The table below lists the minimum direct gaps of 6 crystals of space group R3, which I calculated with r2SCANh in the unnamed plane-wave code. All structures used here had already been relaxed with PBEsol. Mean atomic mass is fixed by the formula, so it is not a result of these calculations.

| crystal | mean atomic mass (u) | minimum direct gap (eV) |
|---|---|---|
| ScGaO3 | 33 | 5.6 |
| GaInO3 | 47 | 3.2 |
| LuGaO3 | 59 | 4.8 |
| Ce2CdSnO6 | 61 | 1.5 |
| BaCe2SnO6 | 63 | 2.5 |
| Ce2SnPbO6 | 70 | 2.2 |

In general, a higher mean atomic mass goes with a smaller minimum direct gap in this set, with some exceptions. I find that LuGaO3 and GaInO3 break the tendency. LuGaO3 has the higher mean atomic mass (59 u to 47 u), while its minimum direct gap, 4.8 eV, is larger than that of GaInO3, 3.2 eV. Taking only the 3 crystals that contain cerium, I get a mean minimum direct gap of 2.1 eV, compared with 4.5 eV for all other entries.